We report the density of states near the Fermi level and work function of 10 films with (100) faces, calculated at the r2SCAN level with GPAW. The geometries used here come from earlier relaxations with PBEsol.

| crystal | crystal structure | film | DOS within 0.2 eV of the Fermi level (states/eV per atom) | work function (eV) |
|---|---|---|---|---|
| PdPtSiGe(100) | Pmn2_1 | 3.6 Å | 0.53 | 4.94 |
| V3B4(100) | Immm | 4.4 Å | 0.52 | 4.72 |
| Al3Cu2Ir(100) | Cmmm | 4.2 Å | 0.33 | 4.69 |
| MoP2(100) | C2/m | 14.7 Å | 0.29 | 4.67 |
| WSiGe(100) | C2/m | 12.0 Å | 0.49 | 4.61 |
| HfGeTe(100) | P4/nmm | 7.7 Å | 0.19 | 4.43 |
| LuNi2B2C(100) | I4/mmm | 5.1 Å | 0.50 | 4.31 |
| ZrHfN2(100) | Pmmn | 9.4 Å | 0.48 | 3.95 |
| TiSiGe(100) | Fdd2 | 3.7 Å | 0.53 | 3.95 |
| Ba4Sr(100) | I4/m | 10.8 Å | 1.22 | 2.27 |

The work function is largest for PdPtSiGe(100) (4.94 eV) and smallest for Ba4Sr(100) (2.27 eV). No clear trend links the work function to the density of states near the Fermi level within this table.